# Computed defect formation energy and maximum shift of a host atom for hydrogen interstitials in crystals that contain arsenic

Here are 12 hydrogen interstitials in crystals that contain arsenic. We calculated their defect formation energy and maximum shift of a host atom with PET-OMat-S, using UPET.

| crystal | crystal structure | defect | defect formation energy (eV) | max. shift of a host atom (Å) |
|---|---|---|---|---|
| Al2SbAs | R3m | H interstitial, cell of 29 atoms | 1.1 | 0.56 |
| BeGeAs2 | P3m1 | H interstitial, cell of 37 atoms | 0.6 | 0.48 |
| In6AsP5 | C222 | H interstitial, cell of 25 atoms | 0.9 | 0.59 |
| Al2InAs3 | P3m1 | H interstitial, cell of 55 atoms | 1.1 | 0.57 |
| GaAs | Cmc2_1 | H interstitial, +1% biaxial strain in the (10-10) plane, cell of 33 atoms | 1.2 | 0.48 |
| FeAs2 | Pnnm | H interstitial, cell of 25 atoms | 0.5 | 0.11 |
| In2AsN | R3m | H interstitial, −2% biaxial strain in the (0001) plane, cell of 29 atoms | -0.2 | 0.78 |
| Al6AsP5 | Pmm2 | H interstitial, cell of 25 atoms | 1.5 | 0.54 |
| In4SbAs3 | Cm | H interstitial, cell of 33 atoms | 0.8 | 0.57 |
| Ga2SbAs | R3m | H interstitial, cell of 33 atoms | 1.0 | 0.48 |
| GaInAsP | R3m | H interstitial, −0.75% biaxial strain in the (0001) plane, cell of 29 atoms | 1.1 | 0.48 |
| AlAs | wurtzite | H interstitial, cell of 37 atoms | 1.3 | 0.46 |

Sort by the defect formation energy and look at the maximum shift of a host atom. It jumps around. No clear relation. Mean defect formation energy: 1.2 eV for the 4 crystals that contain aluminium, 0.7 eV for the others. These are neutral defects. Any atom added or removed comes from or goes to the pure element.